### Calculated minimum direct gap, density and mean nearest-neighbour distance of crystals that contain tin

Using VASP 6.6.1, the minimum direct gap, density and mean nearest-neighbour distance were calculated at the SCAN level for 6 crystals that contain tin, and the values are summarised in the following table.

```
crystal	minimum direct gap (eV)	density (g/cm³)	mean nearest-neighbour distance (Å)
SiGe2Sn (I-42d)	0.64	4.92	2.4681
Si3SnO8 (Cmmm)	4.28	5.22	1.8016
BaTi2SnO6 (P4/mmm)	1.86	6.02	2.1293
SnC (wurtzite)	1.03	6.72	2.1865
SnPbTe2 (R-3m)	0.43	7.29	3.1952
SnPb3Te4 (Cmmm)	0.46	7.70	3.2152
```

At 7.70 g/cm³, the density of SnPb3Te4 is the highest in the set. The lowest value, 4.92 g/cm³, belongs to SiGe2Sn. Broadly speaking, the mean nearest-neighbour distance follows the density: where one is higher, the other is usually larger. This tendency is not without exceptions. BaTi2SnO6 has a higher density than SiGe2Sn (6.02 g/cm³ against 4.92 g/cm³), yet its mean nearest-neighbour distance is smaller (2.1293 Å against 2.4681 Å).